**Computed volume per atom, density and formation energy for crystals of space group P-6m2**

Each of the 7 crystals of space group P-6m2 below is given with its volume per atom, density and formation energy. These were calculated with PET-OMat-S in UPET 0.3.1.

```
crystal    volume per atom (Å³)  density (g/cm³)  formation energy (eV/atom)
BaSrNi2S6                 21.17              4.2                      −0.875
ScInN2                    14.41              5.4                      −0.808
Hf2W2CN3                  11.23             14.4                      −0.724
Ni4SiGe                   11.40              8.1                      −0.378
HfWC2                     13.31             12.1                      −0.298
Ti7Nb2                    17.49              5.5                       0.045
In3Cu4Au                  18.22              9.1                       0.170
```

The volume per atom and the density tend to run opposite. A larger volume per atom usually comes with a lower density. Compare In3Cu4Au and ScInN2. The volume per atom is larger for In3Cu4Au (18.22 Å³) than for ScInN2 (14.41 Å³). The density is higher for In3Cu4Au (9.1 g/cm³) than for ScInN2 (5.4 g/cm³). Although its atoms take up more room, In3Cu4Au is denser than ScInN2. The mean atomic mass decides this. It is 99.45 u for In3Cu4Au and 46.95 u for ScInN2. Density equals mean atomic mass over volume per atom. Hf2W2CN3 and Ni4SiGe have nearly the same volume per atom, 11.23 Å³ and 11.40 Å³. Their density differs clearly, 14.4 g/cm³ against 8.1 g/cm³. The density is highest for Hf2W2CN3 (14.4 g/cm³) and lowest for BaSrNi2S6 (4.2 g/cm³).